Calculations with CHGNet 0.3.0 in the chgnet package gave the Young's modulus, elastic constant C11, bulk modulus and lattice parameter a of the 8 crystals with the rock-salt structure listed here.

```
crystal  Young's modulus (GPa)  C11 (GPa)  bulk modulus (GPa)   a (Å)
ZrN                     134.28     289.87                 220  4.6147
LaN                      98.69     173.63                 146  5.2965
MgO                     194.69     214.60                 127  4.2568
LaP                      44.89     113.52                  76  6.0108
LaAs                     32.38      93.39                  73  6.1414
YAs                      40.38     107.39                  66  5.8288
LaBi                     24.35      82.05                  54  6.6274
LaSb                     13.84      51.51                  33  6.5294
```

- MgO had the highest Young's modulus in the table (194.69 GPa), and LaSb had the lowest Young's modulus (13.84 GPa).
- Crystals with a higher elastic constant C11 mostly had a higher Young's modulus as well.
- Against this tendency, the Young's modulus of ZrN (134.28 GPa) was lower than that of MgO (194.69 GPa), even though its elastic constant C11 was higher (289.87 GPa against 214.60 GPa).
- Averaged over the 5 crystals that contain lanthanum, the Young's modulus was 42.83 GPa. For the remaining crystals the mean was 123.12 GPa.